Data for crystals with the rock-salt structure: maximum zone-centre phonon frequency without LO shift and lattice parameter a

Listed here are the maximum zone-centre phonon frequency without LO shift and lattice parameter a of 15 crystals with the rock-salt structure, each value calculated with PBE+D3 in Quantum ESPRESSO 7.5.

| crystal | max. phonon at Γ, no LO shift (cm⁻¹) | a (Å) |
|---|---|---|
| NaH | 546 | 4.7456 |
| KH | 456 | 5.6413 |
| LiF | 308 | 3.9934 |
| InN | 267 | 4.6682 |
| MgS | 238 | 5.1938 |
| GaN | 236 | 4.2405 |
| LiCl | 183 | 5.0838 |
| SrS | 180 | 6.0108 |
| CaSe | 178 | 5.9082 |
| CaTe | 158 | 6.3345 |
| LiBr | 152 | 5.4355 |
| NaCl | 151 | 5.6589 |
| SrSe | 134 | 6.2424 |
| SrTe | 117 | 6.6574 |
| AgI | 55 | 6.0654 |

I find that a higher maximum zone-centre phonon frequency without LO shift usually goes with a smaller lattice parameter a here. I note KH and GaN as one departure from the rule. The maximum zone-centre phonon frequency without LO shift of KH (456 cm⁻¹) is higher than that of GaN (236 cm⁻¹), and still its lattice parameter a, 5.6413 Å, is larger than 4.2405 Å.